## Titanium-doped crystals that contain oxygen and their substitution energy, distance to the site's neighbours and change in volume per atom

The following table gives substitution energy, distance to the site's neighbours and change in volume per atom for 18 titanium-doped crystals that contain oxygen. Each value is a calculated one. The method is MACE-MPA-0, and the program is MACE.

| crystal | crystal structure | defect | substitution energy (eV) | mean distance to neighbours (Å) | change in volume (%) |
|---|---|---|---|---|---|
| Li2NbBiO6 | R-3 | Ti-doped, cell of 40 atoms | −6.121 | 2.0377 | −3.69 |
| SnSiO4 | P-42_1m | Ti-doped, cell of 24 atoms | −4.176 | 1.9760 | −2.18 |
| Al4Bi2O9 | Pbam | Ti-doped, cell of 30 atoms | −2.996 | 1.9306 | −0.95 |
| InGaZnO4 | R3m | Ti-doped, cell of 28 atoms | −2.769 | 1.9294 | 0.80 |
| ZrSiO4 | I-4m2 | Ti-doped, −3.6% biaxial strain in the (001) plane, cell of 30 atoms | −0.137 | 1.8596 | −1.51 |
| Ba2LaNbO6 | C2/m | Ti-doped, cell of 40 atoms | 0.112 | 2.0987 | −1.37 |
| KNbO3 | R3m | Ti-doped, cell of 35 atoms | 0.513 | 1.8625 | −0.79 |
| CaAl2O4 | P2_1/m | Ti-doped, cell of 56 atoms | 0.576 | 1.9718 | 1.20 |
| Sc6TeO12 | R-3 | Ti-doped, cell of 38 atoms | 0.693 | 2.0281 | −1.14 |
| Ta2O5 | Cmmm | Ti-doped, cell of 28 atoms | 1.104 | 2.0050 | −0.57 |
| ZrHfO4 | Pc | Ti-doped, cell of 24 atoms | 1.334 | 2.1322 | −1.98 |
| ZrO2 | P2_1/c | Ti-doped, cell of 24 atoms | 1.395 | 2.1444 | −1.68 |
| KTaO3 | cubic perovskite | Ti-doped, cell of 40 atoms | 1.480 | 2.0355 | 0.14 |
| Sc2Si2O7 | C2/m | Ti-doped, cell of 55 atoms | 1.686 | 2.0282 | −1.18 |
| ZrHf3O8 | Pmm2 | Ti-doped, cell of 24 atoms | 1.705 | 1.8913 | −0.52 |
| HfO2 | P4_2/nmc | Ti-doped, +0.5% biaxial strain in the (001) plane, cell of 24 atoms | 1.779 | 1.9009 | −1.57 |
| LaYAl2O6 | R32 | Ti-doped, cell of 40 atoms | 3.579 | 2.0142 | −0.52 |
| LuPO4 | I4_1/amd | Ti-doped, cell of 36 atoms | 3.616 | 2.2014 | −2.94 |

The lowest substitution energy belongs to Ti-doped Li2NbBiO6 (−6.121 eV). The highest belongs to Ti-doped LuPO4 (3.616 eV). The distance to the site's neighbours and the substitution energy show no clear relation in this table. The mean substitution energy is −1.832 eV for the 3 crystals that contain niobium. It is 0.591 eV for the remaining ones. Compare Ti-doped SnSiO4 and Ti-doped CaAl2O4. Their distance to the site's neighbours is almost equal, at 1.9760 Å and 1.9718 Å. Their substitution energy differs, at −4.176 eV and 0.576 eV.

Defects here are neutral. Their energies refer to the pure elements as the source and sink of atoms.